The table lists the ionisation energy and minimum direct gap of 7 films with (11-20) faces, calculated with revPBE+D3(BJ) in SIESTA 5.4.2. The crystal structures had been relaxed beforehand with PBEsol.

| crystal | crystal structure | film | ionisation energy (eV) | minimum direct gap (eV) |
|---|---|---|---|---|
| MgGeN2(11-20) | P3m1 | 6.4 Å | 4.7 | 1.205 |
| GaAlSb2(11-20) | R3m | 4.3 Å | 4.7 | 1.490 |
| Al3In2As2P3(11-20) | R3m | 4.0 Å | 5.5 | 2.174 |
| AlB2N3(11-20) | P3m1 | 8.2 Å | 5.1 | 2.444 |
| MgZn3CdS5(11-20) | R3m | 5.8 Å | 5.8 | 2.917 |
| LaGaO3(11-20) | R-3c | 5.5 Å | 5.6 | 3.220 |
| Li2Ag2BrCl3(11-20) | R3m | 3.8 Å | 6.4 | 3.455 |

The ionisation energy and the minimum direct gap tend to increase together across the table. The tendency does not hold for Al3In2As2P3(11-20) and AlB2N3(11-20): the ionisation energy of Al3In2As2P3(11-20) is higher (5.5 eV against 5.1 eV), but its minimum direct gap, 2.174 eV, is smaller than that of AlB2N3(11-20), 2.444 eV. The mean ionisation energy is 5.1 eV for the 3 crystals that contain aluminium and 5.6 eV for all others.